**Calculated volume per atom and density for a set of crystals of three elements**

Gathered in the table are 9 crystals of three elements, together with their volume per atom and density as calculated with VASP 6.6.1 using LDA.

```
crystal            structure  volume per atom (Å³)  density (g/cm³)
TiClF               P6_3/mmc                  18.3            3.086
AlIn3As4               P-43m                  26.1            5.342
Sc2GaN3               I4/mmm                  10.4            5.344
NaSbO3      cubic perovskite                  11.8            5.420
Co3Ru2Si10            I4/mmm                  13.2            5.535
ZrHf3Se8                C2/m                  23.7            7.349
BaPtAs              P6_3/mmc                  25.0            9.034
PtSiC           half-Heusler                  13.2            9.892
Ni2Cu5Pt3               P2/m                  12.1           14.041
```

Sc2GaN3 has the smallest volume per atom in the table, 10.4 Å³, whereas that of AlIn3As4, 26.1 Å³, is the largest. Knowing the density of a crystal in this set says little about its volume per atom, since the two vary without any evident pattern. Since density is the mean atomic mass divided by the volume per atom, it can be computed in g/cm³ by taking the mass in u, dividing by the volume in Å³, and multiplying by 1.6605. AlIn3As4 and NaSbO3 have nearly the same density, 5.342 g/cm³ and 5.420 g/cm³, but clearly different volumes per atom, 26.1 Å³ and 11.8 Å³.